Table of formation energies for crystals that contain carbon

This table records the formation energies calculated for 10 crystals that contain carbon. GPAW was used with r2SCAN throughout. The column of mean atomic mass was derived from the formulas alone.

| crystal | mean atomic mass (u) | formation energy (eV/atom) |
|---|---|---|
| SiSnPbC (Pmm2) | 91.50 | 0.836 |
| Si6Ge2Sn3C (Cm) | 56.83 | 0.318 |
| Si5Ge5SnC (Pm) | 52.86 | 0.214 |
| SiC (Imm2) | 20.05 | 0.196 |
| Si5C3 (P3m1) | 22.06 | 0.110 |
| Cr2GeC (P6_3/mmc) | 47.16 | 0.053 |
| Ta4BC (P4/nbm) | 124.44 | -0.384 |
| Hf3Ti3C4 (P3m1) | 72.71 | -0.821 |
| Nb4CN3 (Cmmm) | 53.21 | -1.048 |
| Nb8CN7 (C2/m) | 53.33 | -1.248 |

- The formation energy ranged from -1.248 eV/atom for Nb8CN7 to 0.836 eV/atom for SiSnPbC.
- No clear relation between the mean atomic mass and the formation energy was seen in this table.
- Splitting the table into the 5 crystals that contain silicon and the rest gave mean formation energies of 0.335 eV/atom and -0.690 eV/atom.